Crystals of space group P4/nmm: effective electron mass and density

In this exercise we work with 10 crystals of space group P4/nmm, whose effective electron mass and density were computed at the WC level in SIESTA.

```
crystal   electron mass (mₑ)  density (g/cm³)
CsRbSCl6               0.586            3.101
LiBeAs                 0.294            3.532
SrHCl                  0.566            3.616
NbPO5                  1.820            4.032
CaCdPF                 0.235            4.723
BaCuSF                 0.497            5.724
BaIF                   0.451            5.750
TaPO5                  0.861            5.864
BaCuSeF                0.432            6.336
BaCuTeF                0.323            6.617
```

Comparing effective electron mass with density row by row, no consistent pattern appears. Along BaCuSF 5.724 g/cm³, BaCuSeF 6.336 g/cm³, BaCuTeF 6.617 g/cm³, where one element moves down its group, the density goes up with each step. Averaged over the 4 crystals that contain barium, the density comes to 6.107 g/cm³, compared with 4.145 g/cm³ for the rest.